## Results for crystals that contain aluminium, minimum direct gap and effective hole mass

All 10 crystals that contain aluminium in the table were run through VASP 6.6.1 with PBEsol to obtain their minimum direct gap and effective hole mass. Relaxation of the structures was done separately, with PBE, ahead of these runs.

| crystal | minimum direct gap (eV) | hole mass (mₑ) |
|---|---|---|
| Al12SbAs9P2 (Pm) | 1.2 | 0.25 |
| AlBiSe3 (R3c) | 1.1 | 0.45 |
| YAl3B2N6 (P3m1) | 2.5 | 0.76 |
| ScAlO3 (R3c) | 4.8 | 1.07 |
| HfAl2PbO6 (Imm2) | 3.3 | 1.23 |
| HfAl2PbO6 (R32) | 3.1 | 1.31 |
| YAl2InN4 (P-42m) | 1.7 | 1.35 |
| AlGaIn2O6 (R3) | 1.9 | 1.69 |
| Sc2AlGaO6 (R3) | 4.4 | 1.91 |
| AlInCdO4 (R3m) | 1.0 | 2.73 |

Knowing the minimum direct gap of a crystal here says little about its effective hole mass. Averaged over the 6 crystals that contain oxygen, the effective hole mass is 1.66 mₑ. The remaining crystals average 0.70 mₑ.